Table of formation energy and net spin moment per atom for crystals that contain iron

Values of formation energy and net spin moment per atom for 10 crystals that contain iron follow. They were calculated with PBE in VASP.

```
crystal    structure  formation energy (eV/atom)  net moment per atom (μB)
Nb3Ga6Fe2       Pmmn                       -0.25                      0.00
MnFe2Ni3        Pmma                       -0.03                      1.59
Y2Fe17C2        C2/m                       -0.07                      1.69
HfFe2O4       spinel                       -1.90                      1.14
MnFeSb        P4/nmm                        0.05                      0.00
FeHSe2           P-1                       -0.04                      0.00
MnFe2Ni         P3m1                        0.06                      0.56
FeMo4Se8       F-43m                       -0.47                      0.27
CsFeTe2         C2/c                       -0.52                      0.00
TaFe2       P6_3/mmc                       -0.20                      0.70
```

Formation energy and net spin moment per atom show no clear relation in this table.